**Films that contain aluminium: calculated electron affinity, ionisation energy and band gap**

Using PBE+D3(BJ) in VASP 6.6.1, we calculated the electron affinity, ionisation energy and band gap of 7 films that contain aluminium, which the table below summarizes. The calculations start from structures previously relaxed with PBEsol.

\begin{tabular}{lrrrrr}
\hline
crystal & crystal structure & film & electron affinity (eV) & ionisation energy (eV) & band gap (eV) \\
\hline
Al2GaP3(010) & Imm2 & 5.8 Å & 4.992 & 5.52 & 0.5 \\
AlGaInN3(010) & Cm & 9.7 Å & 4.221 & 5.43 & 1.2 \\
AlP(10-10) & wurtzite & 10.0 Å & 3.879 & 5.70 & 1.8 \\
Al2BSbAs2(100) & Imm2 & 3.9 Å & 3.798 & 5.36 & 1.6 \\
Al3AsP2(11-20) & P3m1 & 3.9 Å & 3.762 & 5.88 & 2.1 \\
AlInAsP(11-20) & P3m1 & 4.1 Å & 3.627 & 5.65 & 2.0 \\
Na3AlP2(001) & Ibam & 4.5 Å & 2.154 & 2.88 & 0.7 \\
\hline
\end{tabular}

Where the ionisation energy is higher, the band gap is usually larger too. Compared with Al2BSbAs2(100), Al2GaP3(010) has a higher ionisation energy (5.52 eV against 5.36 eV) but a smaller band gap (0.5 eV against 1.6 eV), contrary to the trend. Al2GaP3(010) and AlGaInN3(010) are close in ionisation energy (5.52 eV versus 5.43 eV) but differ clearly in band gap (0.5 eV versus 1.2 eV).